**Point defects in crystals that contain niobium: gap between filled and empty levels and maximum atomic spin moment**

This exercise uses 8 point defects in crystals that contain niobium. Their gap between filled and empty levels and maximum atomic spin moment come from calculations with PBEsol in Quantum ESPRESSO.

| crystal | crystal structure | defect | gap between filled and empty levels (eV) | max. spin moment of an atom (μB) |
|---|---|---|---|---|
| Ta2NbVO10 | Pm | 5% N | 0.90 | 0.5 |
| Y2TaNbO8 | P1 | N-doped, cell of 24 atoms | 0.45 | 0.5 |
| NaLiNb2O6 | R3 | F interstitial, cell of 41 atoms | 0.38 | 0.4 |
| Nb2O5 | C2/m | 12.5% Ru | 0.17 | 1.2 |
| LaYNb2O8 | C2 | Ti-doped, cell of 24 atoms | 0.00 | 0.1 |
| NbAlO4 | Pnc2 | Nb-on-Al antisite, cell of 48 atoms | 0.00 | 0.4 |
| Ba4Nb2O9 | P6_3/m | Zr-doped, cell of 30 atoms | 0.00 | 0.1 |
| TaNbAsP | Cm | As-on-Nb antisite (next to 2 As and 4 P), cell of 36 atoms | 0.00 | 0.0 |

- 3 crystals in the table contain tantalum. Their mean gap between filled and empty levels is 0.45 eV. The other crystals have a mean gap between filled and empty levels of 0.11 eV.
- There is a trend. A larger maximum atomic spin moment tends to go with a larger gap between filled and empty levels.
- The trend fails for Nb2O5 with 12.5% Ru and Ta2NbVO10 with 5% N. Their maximum atomic spin moment values are 1.2 μB and 0.5 μB. Their gap between filled and empty levels values are 0.17 eV and 0.90 eV. The gap between filled and empty levels of Nb2O5 with 12.5% Ru is smaller, although its maximum atomic spin moment is larger.